The following table contains calculated density and mean nearest-neighbour distance for 8 crystals that contain iridium. The calculations used CHGNet 0.3.0 as implemented in the chgnet package. The mean atomic mass is not a result of the calculations. It follows from the chemical formula.

```
crystal       structure  density (g/cm³)  mean atomic mass (u)  mean nearest-neighbour distance (Å)
Cu2Ir         CdI2 type           13.452                 106.4                                 2.61
Al2Ir      antifluorite            7.899                  82.1                                 2.56
PtIr              P-3m1           21.255                 193.7                                 2.73
LaIr2Si2         I4/mmm           10.773                 115.9                                 2.58
Sr3NiIrO6          R-3c            6.646                  55.4                                 2.18
PtIr               R-3m           21.294                 193.7                                 2.77
La2In8Ir         P4/mmm            8.113                 126.2                                 3.08
NbVIr2O8           Immm            8.005                  54.7                                 2.00
```

The density ranges from 6.646 g/cm³ for Sr3NiIrO6 to 21.294 g/cm³ for PtIr (R-3m). In general, the mean atomic mass is higher where the density is higher. Cu2Ir and La2In8Ir are one exception. Cu2Ir has the higher density of the two, 13.452 g/cm³ compared with 8.113 g/cm³, while its mean atomic mass, 106.4 u, is lower than that of La2In8Ir, 126.2 u. The lower density of La2In8Ir relative to Cu2Ir, despite its heavier atoms, follows from its volume per atom: 25.8 Å³ for La2In8Ir compared with 13.1 Å³ for Cu2Ir.